## Minimum optical phonon frequency and lattice parameter a for a set of crystals of the Cu3Au type

Calculated minimum optical phonon frequency and lattice parameter a are given for 9 crystals of the Cu3Au type, using PBE as implemented in the unnamed code.

```
crystal  min. optical phonon at Γ (cm⁻¹)  a (Å)
TaCo3                                166   3.64
VZn3                                 149   3.82
InPt3                                 94   4.05
La3Al                                 39   4.98
La3In                                 41   5.08
LiAl3                                208   4.02
La3Ga                                 19   4.95
La3Tl                                 34   5.08
Sc3Tl                                114   4.54
```

Lattice parameter a is not monotonic along La3Al 4.98 Å, La3Ga 4.95 Å, La3In 5.08 Å, La3Tl 5.08 Å, where a single element moves down its group. The data show a tendency for minimum optical phonon frequency to be lower where lattice parameter a is larger. Compared with La3Ga, La3In has a larger lattice parameter a (5.08 Å versus 4.95 Å) and yet a higher minimum optical phonon frequency (41 cm⁻¹ versus 19 cm⁻¹). With a lattice parameter a of 4.05 Å, InPt3 is close to LiAl3 (4.02 Å). Their minimum optical phonon frequencies, however, are 94 cm⁻¹ and 208 cm⁻¹. Crystals that contain lanthanum (4 in total) have a mean lattice parameter a of 5.02 Å, against 4.01 Å for the others.